**Distance to the site's neighbours, maximum gap near the Fermi level and change in volume per atom for a set of point defects in crystals that contain gallium**

Listed here are 8 point defects in crystals that contain gallium together with their distance to the site's neighbours, maximum gap near the Fermi level and change in volume per atom, each calculated with r2SCAN in the unnamed code.

| crystal | crystal structure | defect | mean distance to neighbours (Å) | max. gap near the Fermi level (eV) | change in volume (%) |
|---|---|---|---|---|---|
| GaP | R-3m | In-doped, cell of 52 atoms | 2.54 | 1.01 | 0.97 |
| AlGa2InAs4 | P-4m2 | Ti-doped, cell of 32 atoms | 2.52 | 0.33 | -0.78 |
| Ga2SbAs | Pmm2 | 16.7% Sn | 2.61 | 0.29 | 1.95 |
| Mg2Al3GaO8 | R-3m | Co-doped, cell of 28 atoms | 1.94 | 2.44 | -0.03 |
| GaAl3As4 | Amm2 | Si-doped, cell of 64 atoms | 2.40 | 1.40 | -0.14 |
| NbGaO4 | C2/m | Pb-doped, cell of 36 atoms | 2.27 | 1.97 | 4.75 |
| Ga2In6As7P | Pm | Zn-doped, cell of 32 atoms | 2.47 | 0.35 | -0.24 |
| Al3Ga4As7 | R3m | Cd-doped, cell of 42 atoms | 2.60 | 0.99 | 0.91 |

Pb-doped NbGaO4 shows the largest change in volume per atom, 4.75 %, whereas Ti-doped AlGa2InAs4 shows the smallest, -0.78 %. Within this set, the change in volume per atom shows no evident dependence on the maximum gap near the Fermi level. The 4 crystals that contain aluminium have a mean change in volume per atom of -0.01 %, the remaining ones a mean of 1.86 %.